Here are band gaps for 15 crystals that contain boron. None of these are measured. They were calculated with HSE06@PBE in GPAW. The structures used here come from an earlier relaxation with PBE. Unlike the other columns, the mean atomic mass is not computed. The formula gives it.

| crystal | band gap (eV) | mean atomic mass (u) |
|---|---|---|
| AlB5N6 (R3) | 6.62 | 14 |
| AlB5N6 (P3m1) | 4.73 | 14 |
| CaLi4B2O6 (Pnnm) | 6.51 | 14 |
| SrCaLi8B4O12 (P2/m) | 6.26 | 16 |
| AlBN2 (R3m) | 4.47 | 16 |
| Al2BP3 (Pm) | 1.63 | 26 |
| RbInBP2HO9 (P-1) | 5.92 | 28 |
| LaAl2BO6 (R32) | 4.66 | 30 |
| HfB2O5 (P2_1/c) | 6.45 | 35 |
| AlIn2BN4 (P3m1) | 1.65 | 40 |
| Al2BAs2P (Imm2) | 1.29 | 41 |
| AlB4As5 (Imm2) | 1.22 | 44 |
| AlGaBAs3 (P3m1) | 0.84 | 55 |
| AlBSbAs (R3m) | 1.31 | 59 |
| AlB4Sb5 (Imm2) | 0.66 | 68 |

The band gap ranges from 0.66 eV for AlB4Sb5 to 6.62 eV for AlB5N6 (R3). As a rule, a higher mean atomic mass comes with a smaller band gap. The rule is not strict. Compare HfB2O5 with AlBN2. HfB2O5 has the higher mean atomic mass: 35 u against 16 u. Its band gap is larger, though: 6.45 eV against 4.47 eV. Group the crystals. 11 of them contain aluminium, with a mean band gap of 2.64 eV. The others give a mean of 6.29 eV. Keep in mind that some of these crystals exist only on paper. The calculations do not show which ones can be made.